Density of states near the Fermi level and Fermi velocity of crystals of the CsCl type

For 11 crystals of the CsCl type, the table gives the density of states near the Fermi level and Fermi velocity as calculated with AM05. The calculations were run in Elk 10.4.9. The crystal structures were relaxed beforehand with a different method, PBE. The mean atomic mass column does not come from the calculations but from the chemical formula.

```json
[
  {"crystal": "ZnAu", "DOS within 0.2 eV of the Fermi level (states/eV per atom)": 0.2, "mean Fermi velocity (×10⁵ m/s)": 15.117, "mean atomic mass (u)": 131},
  {"crystal": "AlCu", "DOS within 0.2 eV of the Fermi level (states/eV per atom)": 0.3, "mean Fermi velocity (×10⁵ m/s)": 8.397, "mean atomic mass (u)": 45},
  {"crystal": "AlNi", "DOS within 0.2 eV of the Fermi level (states/eV per atom)": 0.4, "mean Fermi velocity (×10⁵ m/s)": 6.882, "mean atomic mass (u)": 43},
  {"crystal": "TiRu", "DOS within 0.2 eV of the Fermi level (states/eV per atom)": 0.3, "mean Fermi velocity (×10⁵ m/s)": 6.332, "mean atomic mass (u)": 74},
  {"crystal": "WMo", "DOS within 0.2 eV of the Fermi level (states/eV per atom)": 0.5, "mean Fermi velocity (×10⁵ m/s)": 6.243, "mean atomic mass (u)": 140},
  {"crystal": "HfRu", "DOS within 0.2 eV of the Fermi level (states/eV per atom)": 0.2, "mean Fermi velocity (×10⁵ m/s)": 6.168, "mean atomic mass (u)": 140},
  {"crystal": "LaAg", "DOS within 0.2 eV of the Fermi level (states/eV per atom)": 1.1, "mean Fermi velocity (×10⁵ m/s)": 4.506, "mean atomic mass (u)": 123},
  {"crystal": "LaZn", "DOS within 0.2 eV of the Fermi level (states/eV per atom)": 1.1, "mean Fermi velocity (×10⁵ m/s)": 3.896, "mean atomic mass (u)": 102},
  {"crystal": "LaMg", "DOS within 0.2 eV of the Fermi level (states/eV per atom)": 1.1, "mean Fermi velocity (×10⁵ m/s)": 3.423, "mean atomic mass (u)": 82},
  {"crystal": "AlCo", "DOS within 0.2 eV of the Fermi level (states/eV per atom)": 0.5, "mean Fermi velocity (×10⁵ m/s)": 3.107, "mean atomic mass (u)": 43},
  {"crystal": "IrRu", "DOS within 0.2 eV of the Fermi level (states/eV per atom)": 2.3, "mean Fermi velocity (×10⁵ m/s)": 2.702, "mean atomic mass (u)": 147}
]
```

Of all the crystals here, ZnAu has the highest Fermi velocity (15.117 ×10⁵ m/s), while IrRu has the lowest (2.702 ×10⁵ m/s). Looking down the columns, the crystals with the higher density of states near the Fermi level usually have the lower Fermi velocity. AlNi and HfRu go against this. The density of states near the Fermi level of AlNi is higher (0.4 states/eV per atom against 0.2 states/eV per atom), but its Fermi velocity is higher than that of HfRu (6.882 ×10⁵ m/s against 6.168 ×10⁵ m/s).